Computed outward shift of the neighbours and maximum shift of a host atom for point defects in crystals that contain gold

Below, 10 point defects in crystals that contain gold are listed together with their outward shift of the neighbours and maximum shift of a host atom. All values were computed in VASP with PBE.

```
crystal    crystal structure                                                                      defect  mean outward shift of neighbours (Å)  max. shift of a host atom (Å)
Ag3Au             Cu3Au type                                                Ag vacancy, cell of 31 atoms                                 -0.04                           0.05
Au2Bi            cubic Laves                                         Bi-on-Au antisite, cell of 24 atoms                                  0.08                           0.14
Au2PdPt                 P2/m                  Au vacancy (next to 6 Au, 2 Pd and 4 Pt), cell of 31 atoms                                 -0.06                           0.09
YCu4Au                 F-43m                                          Y-on-Cu antisite, cell of 24 atoms                                  0.11                           0.14
LaAu2Si2              I4/mmm                                         La-on-Au antisite, cell of 25 atoms                                  0.24                           0.24
MnAlAu2              Heusler                                         Au-on-Al antisite, cell of 32 atoms                                  0.11                           0.11
CuAuO                   Cmme                                         Au-on-Cu antisite, cell of 24 atoms                                  0.18                           0.19
K4AgAuSb2               C2/m                                         Sb-on-Au antisite, cell of 32 atoms                                  0.49                           0.49
Ag2AuIr                 Pmm2                                         Ir-on-Au antisite, cell of 32 atoms                                 -0.04                           0.09
InCuAu2               P4/mmm  In-on-Au antisite, +1% biaxial strain in the (001) plane, cell of 32 atoms                                  0.03                           0.16
```

Maximum shift of a host atom and outward shift of the neighbours are positively correlated in this set: crystals whose maximum shift of a host atom is larger mostly have a larger outward shift of the neighbours. One exception concerns the In-on-Au antisite in InCuAu2 and the Au-on-Al antisite in MnAlAu2. The maximum shift of a host atom is larger for the In-on-Au antisite in InCuAu2 (0.16 Å) than for the Au-on-Al antisite in MnAlAu2 (0.11 Å), whereas the outward shift of the neighbours is smaller for the In-on-Au antisite in InCuAu2 (0.03 Å) than for the Au-on-Al antisite in MnAlAu2 (0.11 Å).